**Crystals of space group I4/mmm: lattice parameter a, density and density of states near the Fermi level**

This covers 9 crystals of space group I4/mmm. For each one the table gives lattice parameter a, density and density of states near the Fermi level, calculated with rMS-RPBEl in VASP.

| crystal | a (Å) | density (g/cm³) | DOS within 0.2 eV of the Fermi level (states/eV per atom) |
|---|---|---|---|
| Pt3W | 3.8737 | 21.31 | 0.68 |
| Pt2Si | 3.9305 | 15.11 | 0.25 |
| WSi2 | 3.2104 | 9.86 | 0.08 |
| PtRh3 | 3.8228 | 14.95 | 1.38 |
| NbSi2 | 3.2677 | 5.63 | 0.30 |
| Pt3Mo | 3.8624 | 18.93 | 0.74 |
| Ag3Pt | 4.0744 | 13.04 | 0.30 |
| MoSi2 | 3.2018 | 6.27 | 0.08 |
| TiSi2 | 3.1837 | 4.04 | 0.71 |

Ag3Pt has the largest lattice parameter a, at 4.0744 Å. TiSi2 has the smallest, at 3.1837 Å. Crystals with a larger lattice parameter a mostly have a higher density as well. It's a tendency, not a rule.

It doesn't hold for every pair. Ag3Pt has a lattice parameter a of 4.0744 Å and Pt3Mo one of 3.8624 Å. Still, the density of Ag3Pt (13.04 g/cm³) is lower than that of Pt3Mo (18.93 g/cm³). The 5 crystals that contain platinum have a mean lattice parameter a of 3.9128 Å. The others average 3.2159 Å.